Data brief: surface energy and mean nearest-neighbour distance of films with (001) faces that contain oxygen

Below are 14 films with (001) faces that contain oxygen with their surface energy and mean nearest-neighbour distance. All values were calculated with SevenNet-0+D3(BJ) using SevenNet 0.13.0.

```
crystal       crystal structure    film  surface energy (J/m²)  mean nearest-neighbour distance (Å)
Mg2ZnO3(001)               Immm   9.1 Å                  2.507                                 2.05
SnO2(001)                rutile   4.8 Å                  2.103                                 1.99
MgZr2O5(001)               Cmcm  15.6 Å                  1.673                                 2.01
MgZnO2(001)            I4_1/amd   8.6 Å                  1.119                                 2.10
AgReO4(001)              I4_1/a  11.6 Å                  0.385                                 1.89
ScNbO4(001)                P2/c   7.6 Å                  1.480                                 1.94
TaNO(001)                P2_1/c   5.1 Å                  1.712                                 1.92
MgSiO3(001)                C2/m  16.7 Å                  1.760                                 1.70
ZrTiO4(001)                P2/c   7.6 Å                  1.196                                 1.94
ZrSO(001)                 P2_13   5.7 Å                  1.574                                 2.12
TiO2(001)              P4_2/mnm   8.8 Å                  1.374                                 1.82
ScVO4(001)               I4_1/a   7.9 Å                  0.720                                 1.82
SiGeO4(001)              P2_1/c   9.4 Å                  1.858                                 1.74
ScTaO4(001)                P2/c   5.1 Å                  1.416                                 1.91
```

In this table the surface energy and the mean nearest-neighbour distance show no clear relation. ZrSO(001) has the largest mean nearest-neighbour distance (2.12 Å), while MgSiO3(001) has the smallest mean nearest-neighbour distance (1.70 Å).